Results for crystals of space group Amm2 that contain nitrogen: density, formation energy and mean nearest-neighbour distance

For 8 crystals of space group Amm2 that contain nitrogen, the density, formation energy and mean nearest-neighbour distance were calculated with PET-MAD-S 1.6+D3(BJ) using UPET, and the results are collected in the table below. Unlike the other columns, the mean atomic mass requires no calculation, as it is fixed by the formula.

```
crystal,mean atomic mass (u),density (g/cm³),formation energy (eV/atom),mean nearest-neighbour distance (Å)
MoGeN2F4,34.1,3.8,-1.6361,1.76
AlB3N4,14.4,3.4,-1.1665,1.60
AlGa2BN4,29.2,5.1,-0.8858,1.74
AlGa2B3N6,23.6,3.3,-0.6668,1.56
Al2B4PN5,16.5,2.2,-0.4238,1.48
Al2Ga2As3N,54.0,4.7,-0.3969,2.21
Al2B4AsN5,20.2,2.6,-0.3587,1.49
Al2B4SbN5,24.1,3.0,-0.1866,1.52
```

The density and the mean nearest-neighbour distance broadly move together: crystals with a higher density mostly show a larger mean nearest-neighbour distance. Compare AlGa2BN4 with MoGeN2F4: the former has the higher density, at 5.1 g/cm³ against 3.8 g/cm³, but its mean nearest-neighbour distance of 1.74 Å is smaller than the 1.76 Å of MoGeN2F4. In terms of density, the extremes are AlGa2BN4 (5.1 g/cm³) and Al2B4PN5 (2.2 g/cm³). The 3 crystals that contain gallium have a mean density of 4.4 g/cm³, compared with 3.0 g/cm³ for the rest. In the series Al2B4PN5 2.2 g/cm³, Al2B4AsN5 2.6 g/cm³, Al2B4SbN5 3.0 g/cm³, where only one element changes down a group, the density rises at every step.